We calculate the density, maximum zone-centre phonon frequency without LO shift, minimum optical phonon frequency and minimum direct gap of 19 crystals that contain silicon with r2SCAN, using the unnamed plane-wave code, and collect the results in the table below.

```
crystal     structure  density (g/cm³)  max. phonon at Γ, no LO shift (cm⁻¹)  min. optical phonon at Γ (cm⁻¹)  minimum direct gap (eV)
HfSi2SnO8       I-4m2            6.226                                1018.4                            145.3                     3.68
MgSiN2            R3m            3.091                                1066.1                            214.0                     2.14
CaZnSi2O6        C2/c            3.854                                1050.9                            107.3                     5.07
Si2GeO6            C2            3.212                                1120.7                            126.9                     5.74
Si4Ge            C2/m            2.981                                 505.2                            100.9                     1.11
Si5C7              C2            3.179                                 987.8                            291.2                     0.30
SnSiO4           Cmmm            5.923                                 858.3                            150.4                     3.02
ScAlSi2O7          C2            3.475                                1103.0                            110.1                     5.26
HfSi4C5           I-4            5.145                                 814.5                            207.7                     2.27
Mg2SiGeSe6         R3            4.726                                 336.3                             94.8                     0.84
Si7Sn            Amm2            3.005                                 494.2                             69.6                     0.52
MgSiN2         Pna2_1            3.149                                 968.2                            223.0                     5.18
Si2GeN4          Imma            4.986                                 929.9                            180.5                     2.48
Si2GeSnO8          C2            3.439                                1100.7                             69.1                     4.15
YScSi2O7           C2            3.751                                1066.4                            124.7                     5.51
MgSiN2           P3m1            3.087                                1060.7                            219.1                     2.16
Si3Ge          P2_1/m            3.141                                 503.6                             78.7                     0.49
TiSiO4          P-6m2            1.896                                1207.1                            -37.9                     4.42
ZrSi5Ge6           C2            4.071                                 393.9                             62.1                     0.78
```

The minimum optical phonon frequency is highest for Si5C7, at 291.2 cm⁻¹, and lowest for TiSiO4, at -37.9 cm⁻¹. In this table the minimum optical phonon frequency and the density show no clear relation. The table reports phonon frequencies, and negative values in it denote imaginary frequencies. These indicate that the crystal is not stable in the structure we compute.